Computed bulk moduli for a set of crystals of three elements

For 8 crystals of three elements, the bulk moduli are given in the following table. The values were obtained from calculations with PBEsol+D3(BJ) in the unnamed plane-wave code. The mean atomic mass in the table is not a result of the calculations. It follows directly from the formula.

```
crystal         structure  mean atomic mass (u)  bulk modulus (GPa)
CsHgCl3  cubic perovskite                    88                  38
HgCr2O4            spinel                    53                 185
RbMnF3   cubic perovskite                    39                  73
GeFe2O4            spinel                    35                 200
Ti4AlN3          P6_3/mmc                    33                 227
KNiF3    cubic perovskite                    31                  90
LiMn2O4            spinel                    26                 161
MgO2H2              P-3m1                    12                  63
```

No clear relation between mean atomic mass and bulk modulus can be seen in this table. The bulk modulus ranges from 38 GPa for CsHgCl3 to 227 GPa for Ti4AlN3.